### Films with (110) faces: minimum direct gap, electron affinity and ionisation energy

This table holds 16 films with (110) faces. The minimum direct gap, electron affinity and ionisation energy shown for each were calculated with PBEsol in VASP 6.6.1. For the structures themselves I relied on a prior relaxation with PBE.

| crystal | crystal structure | film | minimum direct gap (eV) | electron affinity (eV) | ionisation energy (eV) |
|---|---|---|---|---|---|
| YSc2InN4(110) | – | 10 Å, In at the surface | 0.490 | 3.92 | 4.3 |
| Rb2KScH6(110) | Fm-3m | 13.0 Å | 2.575 | 2.05 | 4.6 |
| InSb(110) | – | 9 Å, Sb at the surface | 0.695 | 3.93 | 4.6 |
| In5Sb3P2(110) | – | 12 Å, P at the surface | 0.249 | 4.52 | 4.8 |
| GaCuTe2(110) | I-42d | 8.6 Å | 0.946 | 3.93 | 4.8 |
| InAs(110) | zinc blende | 13.1 Å | 0.457 | 4.41 | 4.9 |
| AlN(110) | zinc blende | 4.7 Å | 2.047 | 3.68 | 5.2 |
| CsTlBrCl(110) | P4mm | 10.3 Å | 3.129 | 2.13 | 5.3 |
| CsCl(110) | rock salt | 22.5 Å | 4.190 | 1.29 | 5.5 |
| AlP(110) | zinc blende | 11.7 Å | 1.633 | 4.53 | 5.7 |
| ZnGeP2(110) | I-42d | 3.9 Å | 1.336 | 4.45 | 5.7 |
| Si5Te2S8(110) | – | 10 Å, Te at the surface | 1.685 | 4.18 | 5.8 |
| Li3PSe2S2(110) | Fmm2 | 14.4 Å | 2.101 | 3.87 | 6.0 |
| GeSe2(110) | I-42d | 12.9 Å | 1.441 | 4.71 | 6.1 |
| AlAgSe2(110) | I-42d | 4.3 Å | 2.920 | 3.62 | 6.2 |
| SiS2(110) | – | 10 Å, S at the surface | 2.449 | 4.33 | 6.7 |

On the whole, electron affinity falls as minimum direct gap rises in this table, though not in every case. Compare AlP(110) with YSc2InN4(110): with minimum direct gap values of 1.633 eV and 0.490 eV, the minimum direct gap of AlP(110) is larger. Its electron affinity, however, is larger, at 4.53 eV against 3.92 eV. If I take only the 4 crystals that contain indium, the mean minimum direct gap is 0.473 eV. Without them it is 2.204 eV.